**Point defects in crystals that contain oxygen, calculated change in volume per atom, maximum atomic spin moment, substitution energy and distance to the site's neighbours**

Calculated with PBE in Quantum ESPRESSO: change in volume per atom, maximum atomic spin moment, substitution energy and distance to the site's neighbours for 7 point defects in crystals that contain oxygen.

```
crystal    crystal structure                      defect  change in volume (%)  max. spin moment of an atom (μB)  substitution energy (eV)  mean distance to neighbours (Å)
HfO2                P4_2/nmc  Cu-doped, cell of 24 atoms                -1.872                               1.0                      11.8                           1.9594
ZnCdO2                  P3m1  Cu-doped, cell of 32 atoms                -0.159                               0.6                       2.4                           2.0431
TiTa2NiO8               Imm2  Hf-doped, cell of 36 atoms                 0.239                               1.5                      -0.6                           2.0827
CrCuGe2O6                 R3  Co-doped, cell of 40 atoms                 0.133                               2.5                       2.1                           2.1169
GaInO3              P6_3/mmc  Cd-doped, cell of 30 atoms                 3.259                               0.2                       3.7                           2.1742
Mn3O4               I4_1/amd  Cd-doped, cell of 28 atoms                 2.006                               3.8                       0.7                           2.1761
ZnBeO2                 I-42d  Au-doped, cell of 40 atoms                 1.613                               0.3                       4.7                           2.1942
```

Crystals with a larger change in volume per atom mostly have a larger distance to the site's neighbours, with some exceptions. Compare Cd-doped GaInO3 and Au-doped ZnBeO2. Cd-doped GaInO3 has a larger change in volume per atom (3.259 % vs 1.613 %), but its distance to the site's neighbours is smaller: 2.1742 Å vs 2.1942 Å. Of all entries, Au-doped ZnBeO2 has the largest distance to the site's neighbours, 2.1942 Å, and Cu-doped HfO2 the smallest distance to the site's neighbours, 1.9594 Å.

All defects are neutral, with energies referred to atoms exchanged with the pure elements.